Worked example: band gaps of crystals of space group R3m

For this exercise, 13 crystals of space group R3m were calculated with PBE in FLEUR, and the table gives their band gaps. The crystal structures used here had been relaxed beforehand with rev-vdW-DF2. The mean atomic mass is not a result of the calculations. It follows directly from the chemical formula.

```
crystal,band gap (eV),mean atomic mass (u)
SnPb4Te4S,0.5,149
WTe2,0.9,146
InGeBiTe4,0.0,130
GeBi2Te2Se2,0.4,129
MoTe2,0.8,117
WSe2,1.0,114
GeSb2Te2Se2,0.3,104
VGe2Bi,0.0,101
GaTe,0.2,99
TaC,0.0,96
Ge4SnTe4S,0.6,95
WS2,1.0,83
WO2,1.0,72
```

The band gap does not follow the mean atomic mass in any clear way for these crystals. The mean atomic mass is 96 u for TaC and 95 u for Ge4SnTe4S, nearly the same. The band gap, however, is 0.0 eV for the first and 0.6 eV for the second.

Measured band gaps are usually larger than those obtained with PBE.